The table lists change in volume per atom and distance to the site's neighbours for 9 point defects in crystals that contain copper, calculated with PET-OMat-S in UPET.

| crystal | crystal structure | defect | change in volume (%) | mean distance to neighbours (Å) |
|---|---|---|---|---|
| CuAgS | Pnma | 25% Cd | 10.5 | 2.5723 |
| CuBC4N4 | P-43m | Se-doped, cell of 40 atoms | 3.7 | 1.6530 |
| CaCuP | P6_3/mmc | 12.5% Cd | 3.3 | 2.4903 |
| Co2Cu | P2/m | 25% Pd | 3.1 | 2.5596 |
| BaCu | P6_3/mmc | 25% Pd | 2.7 | 2.6056 |
| Ga2Cu2SeS3 | C2 | 25% Pd | 1.7 | 2.4240 |
| MgCu2O3 | Pmmn | Ag-doped, cell of 48 atoms | 1.1 | 2.1753 |
| Cu5AgSn2 | Pmm2 | 25% Sb | 0.9 | 2.8897 |
| Al6Cu2Ru | P-3m1 | Pd-doped, cell of 36 atoms | 0.7 | 2.5667 |

The largest distance to the site's neighbours belongs to Cu5AgSn2 with 25% Sb (2.8897 Å), the smallest to Se-doped CuBC4N4 (1.6530 Å). No clear trend links the distance to the site's neighbours to the change in volume per atom in these crystals. A similar distance to the site's neighbours need not mean a similar change in volume per atom. CuAgS with 25% Cd has 2.5723 Å and 10.5 %, Co2Cu with 25% Pd has 2.5596 Å and 3.1 %.